### Results for crystals of space group I-4m2: band gap and volume per atom

We calculated the band gap and volume per atom of 9 crystals of space group I-4m2 with SCAN, using VASP 6.6.1, and the results are given below. The mean atomic mass was derived from the formula rather than computed.

```
crystal,mean atomic mass (u),band gap (eV),volume per atom (Å³)
KAlF4,24,7.46,14.90
Ti4CS,39,0.00,15.21
KGaF4,31,6.09,15.35
KInF4,38,4.82,16.36
Ti4SeC,47,0.00,16.50
SiSn,73,0.00,21.46
GaIn2P3,65,1.16,23.65
GaPb,138,0.00,25.17
AlIn2As3,80,0.66,26.23
```

Along KAlF4 7.46 eV, KGaF4 6.09 eV, KInF4 4.82 eV, with one element stepping down its group, each step lowered the band gap. Where the band gap was larger, the mean atomic mass was usually lower. One exception was AlIn2As3: its band gap was larger than that of Ti4CS (0.66 eV against 0.00 eV), yet its mean atomic mass was higher (80 u against 39 u). Averaged over the 3 crystals that contain potassium, the band gap was 6.12 eV, compared with 0.30 eV for the others.